Crystals that contain antimony: elastic constant C33, Grüneisen parameter, formation energy and entropy at 298 K

We list below the elastic constant C33, Grüneisen parameter, formation energy and entropy at 298 K of 8 crystals that contain antimony. None of these numbers is measured: all come from PET-OMAD-S calculations run in UPET 0.3.1. Whether all of these crystals can be made is not something these calculations reveal. Some exist only on paper.

\begin{tabular}{lrrrr}
\hline
crystal & C33 (GPa) & Grüneisen parameter at 300 K & formation energy (eV/atom) & entropy at 298 K (J/(K·mol of atoms)) \\
\hline
Al2GaSbAs2 (I-4m2) & 87 & 0.5 & -0.2628 & 32 \\
Ga4SbAs2P (P-42m) & 95 & 0.6 & -0.2555 & 33 \\
AlInSbAs (P3m1) & 100 & 0.7 & -0.1577 & 37 \\
AlIn2Sb2P (I-4m2) & 72 & 0.6 & -0.1081 & 37 \\
InSb (wurtzite) & 83 & -0.1 & -0.0715 & 45 \\
KSnSb (P6\_3mc) & 33 & 1.4 & -0.3448 & 47 \\
SrCd2Sb2 (P-3m1) & 59 & 1.5 & -0.5073 & 48 \\
BaCd2Sb2 (P-3m1) & 56 & 0.8 & -0.5340 & 50 \\
\hline
\end{tabular}

On the whole, the formation energy is lower where the Grüneisen parameter is larger, although this is a tendency and not a strict rule. One exception: AlInSbAs has a larger Grüneisen parameter than Al2GaSbAs2 (0.7 against 0.5), while its formation energy is higher (−0.1577 eV/atom against −0.2628 eV/atom). The formation energy is highest for InSb, at −0.0715 eV/atom, and lowest for BaCd2Sb2, at −0.5340 eV/atom. The mean formation energy is −0.1124 eV/atom for the 3 crystals that contain indium and −0.3809 eV/atom for all the others.